Computed surface energy and mean nearest-neighbour distance for films with (101) faces

Listed below are the surface energy and mean nearest-neighbour distance of 16 films with (101) faces. All values are calculated, with SevenNet-0 as the method and SevenNet as the program.

```
crystal	crystal structure	film	surface energy (J/m²)	mean nearest-neighbour distance (Å)
Tl2Au(101)	I4/mcm	11.4 Å	0.20	2.9459
Bi2SeO2(101)	I4/mmm	3.7 Å	0.33	2.3171
La2BiO2(101)	I4/mmm	7.7 Å	0.47	2.4396
BaNi2P2(101)	I4/mmm	7.5 Å	0.52	2.4085
CuO(101)	P4_2/mmc	10.3 Å	0.60	1.8971
Ba2LuCu3O6(101)	P4/mmm	7.2 Å	0.69	2.0299
CoNiSi4(101)	P4/mmm	12.4 Å	0.85	2.2941
RbFe2As2(101)	I4/mmm	7.2 Å	0.86	2.5022
Ce2BiO2(101)	I4/mmm	3.8 Å	0.91	2.3989
LaCo2P2(101)	I4/mmm	7.1 Å	0.97	2.3441
Th3Si2(101)	P4/mbm	3.6 Å	1.34	2.8020
Zr2TaGe2(101)	P4/mbm	9.9 Å	1.98	2.6673
NiMo(101)	P4/mmm	12.8 Å	2.23	2.5559
CoMo(101)	P4/mmm	8.5 Å	2.32	2.5581
Ti4AlRu5(101)	P4/mmm	8.9 Å	2.39	2.5079
Fe2B(101)	I4/mcm	6.4 Å	2.73	2.0231
```

The values of surface energy are bounded by those of Fe2B(101) and Tl2Au(101), at 2.73 J/m² and 0.20 J/m² respectively. The values of mean nearest-neighbour distance and surface energy do not appear to be related in any systematic way here. The 5 crystals that contain oxygen have a mean surface energy of 0.60 J/m², compared with 1.49 J/m² for the others. Although the mean nearest-neighbour distance of RbFe2As2(101) (2.5022 Å) is close to that of Ti4AlRu5(101) (2.5079 Å), their surface energies differ markedly, at 0.86 J/m² and 2.39 J/m².